VASP calculations at the r2SCAN level gave the distance to the site's neighbours and change in volume per atom of the 13 point defects in crystals that contain indium listed here.

| crystal | crystal structure | defect | mean distance to neighbours (Å) | change in volume (%) |
|---|---|---|---|---|
| ScAl2InO6 | P-3m1 | Cl-doped, cell of 40 atoms | 2.2345 | 4.186 |
| Sc3InB | Pm-3m | Ga-doped, cell of 35 atoms | 2.5515 | 3.150 |
| Al4GaInAs6 | C222 | Sb-doped, cell of 24 atoms | 2.6178 | 2.227 |
| NaInSe2 | R-3m | Pb-doped, cell of 28 atoms | 2.9188 | 1.668 |
| InCuTe2 | I-42d | 25% Bi | 2.7627 | 1.446 |
| In2CdSnAs4 | I-42m | Bi-doped, cell of 32 atoms | 2.7788 | 1.300 |
| Y6ScInN8 | P2/m | 6.25% C | 2.4674 | 0.774 |
| Al2In4Sb3P3 | Cm | 25% Ge | 2.6175 | 0.664 |
| In7As5P2 | R3m | 20% Ge | 2.6797 | 0.313 |
| In3Ag2Au3Pd4 | Imm2 | 16.7% Hg | 2.9161 | 0.061 |
| InAgSe2 | I-42d | Hg-doped, cell of 40 atoms | 2.6665 | −0.227 |
| Ga2In3Sb5 | Cm | Zn-doped, cell of 30 atoms | 2.6493 | −0.357 |
| Ga3In2As5 | Cm | 16.7% Ge | 2.5221 | −0.396 |

Cl-doped ScAl2InO6 has the largest change in volume per atom in the table (4.186 %), and Ga3In2As5 with 16.7% Ge has the smallest (−0.396 %). The distance to the site's neighbours does not follow the change in volume per atom in any clear way here. The 3 crystals that contain scandium have a mean change in volume per atom of 2.703 %, the others one of 0.670 %.